# Fermi velocity, density and lattice parameter a for crystals with the half-Heusler structure

The following table contains calculated Fermi velocity, density and lattice parameter a for 10 crystals with the half-Heusler structure. All calculations used SCAN and were run in VASP.

```
crystal  mean Fermi velocity (×10⁵ m/s)  density (g/cm³)  a (Å)
PdPtSi                            6.703           12.206   5.64
PtSiGe                            9.305            9.943   5.82
MgAuSn                           10.500            8.727   6.37
PtRhSi                           10.136           12.515   5.57
YRuBi                             3.478            9.207   6.60
InNiSb                            7.603            8.288   6.19
InNiBi                            7.717            9.909   6.35
LiMgSn                            8.871            3.835   6.38
CoPtSi                            7.381           11.783   5.42
InAgSn                           10.285            7.361   6.75
```

MgAuSn shows the highest Fermi velocity of all entries, 10.500 ×10⁵ m/s. At the other end of the range lies YRuBi, with 3.478 ×10⁵ m/s. The data do not reveal any clear connection between the density and the Fermi velocity. Averaged over the 3 crystals that contain tin, the Fermi velocity is 9.885 ×10⁵ m/s. For the other crystals the average is 7.475 ×10⁵ m/s.